**Calculated mean nearest-neighbour distance and formation energy of crystals that contain tungsten**

Calculated values of mean nearest-neighbour distance and formation energy are given below for 11 crystals that contain tungsten. All calculations were performed with PBE+D3(BJ) in GPAW 26.7.0.

\begin{tabular}{lrrr}
\hline
crystal & structure & mean nearest-neighbour distance (Å) & formation energy (eV/atom) \\
\hline
V2W2Se5S3 & Pm & 2.411 & -0.74 \\
NbW3S8 & Pmm2 & 2.413 & -1.02 \\
NbW3SeS7 & Pm & 2.422 & -0.97 \\
NbWS4 & P-6m2 & 2.435 & -1.06 \\
W4Se3S5 & Pm & 2.438 & -0.81 \\
W2MoSnS8 & P3m1 & 2.449 & -0.72 \\
NbW3Se4S4 & P-6m2 & 2.485 & -0.80 \\
WMoSe3S & P3m1 & 2.488 & -0.70 \\
WMoSe4 & P2\_1/m & 2.540 & -0.51 \\
NbWSe4 & Cm & 2.544 & -0.71 \\
WMoTe4 & P2\_1/m & 2.732 & -0.18 \\
\hline
\end{tabular}

Crystals with a larger mean nearest-neighbour distance mostly have a higher formation energy as well. An exception is seen for NbWS4 and V2W2Se5S3: NbWS4 has the larger mean nearest-neighbour distance of the two (2.435 Å against 2.411 Å), yet its formation energy is lower (-1.06 eV/atom against -0.74 eV/atom). The mean nearest-neighbour distance ranges from 2.411 Å for V2W2Se5S3 to 2.732 Å for WMoTe4.